**Results for crystals of space group I4_1md: longitudinal speed of sound, elastic constant C11 and entropy at 298 K**

For 12 crystals of space group I4_1md, the longitudinal speed of sound, elastic constant C11 and entropy at 298 K were computed at the PET-OMAD-S level with UPET 0.3.1. The table gives the results.

| crystal | longitudinal speed of sound (km/s) | C11 (GPa) | entropy at 298 K (J/(K·mol of atoms)) |
|---|---|---|---|
| TaN | 6.117 | 607 | 19.0 |
| NbN | 8.057 | 582 | 15.9 |
| WP | 5.498 | 367 | 25.4 |
| TaP | 5.519 | 338 | 25.2 |
| MoP | 6.760 | 332 | 22.2 |
| WAs | 4.804 | 304 | 32.6 |
| NbP | 6.752 | 290 | 22.6 |
| TaAs | 4.919 | 286 | 30.8 |
| MoAs | 5.604 | 273 | 29.2 |
| NbAs | 5.612 | 241 | 28.6 |
| LaAlSi | 5.350 | 115 | 31.6 |
| LaAlGe | 4.713 | 106 | 36.1 |

In most pairs of crystals, the one with the higher entropy at 298 K has the lower longitudinal speed of sound. MoAs and WP go against this tendency. MoAs has the higher entropy at 298 K (29.2 J/(K·mol of atoms) against 25.4 J/(K·mol of atoms)), yet its longitudinal speed of sound, 5.604 km/s, is higher than that of WP, 5.498 km/s. A further exception is NbAs: its entropy at 298 K of 28.6 J/(K·mol of atoms) is higher than the 25.2 J/(K·mol of atoms) of TaP, yet its longitudinal speed of sound (5.612 km/s) is higher than that of TaP (5.519 km/s).